# Results for crystals that contain potassium: band gaps

The band gaps of 11 crystals that contain potassium were computed at the r2SCAN level with VASP 6.6.1. The table below collects the results. The column for mean atomic mass was derived from the chemical formula, not calculated. Some of these crystals exist only on paper, and calculations of this kind did not establish whether all of them can be made.

```
crystal,mean atomic mass (u),band gap (eV)
KSn2BiO6 (Fm-3m),58,1.642
K4Na4ICl3O2 (Amm2),37,1.732
KAsTe2 (P4/mbm),92,0.000
RbKSr6 (P-6m2),81,0.000
K2PbPCl (Cmmm),70,0.000
K2Na2I2O (I4/mmm),56,1.982
KO2 (I4/mmm),24,0.000
KCO2 (C2/m),21,3.857
K2CuCl4 (P4/mmm),41,0.808
KTcO4 (I4_1/a),33,3.741
K2AuBi (F-43m),121,0.000
```

Mean atomic mass and band gap tended to move in opposite directions: where the mean atomic mass was higher, the band gap was mostly smaller. KSn2BiO6 and KO2 did not follow this tendency. KSn2BiO6 had the higher mean atomic mass of the two (58 u against 24 u), but its band gap of 1.642 eV was larger than the 0.000 eV of KO2.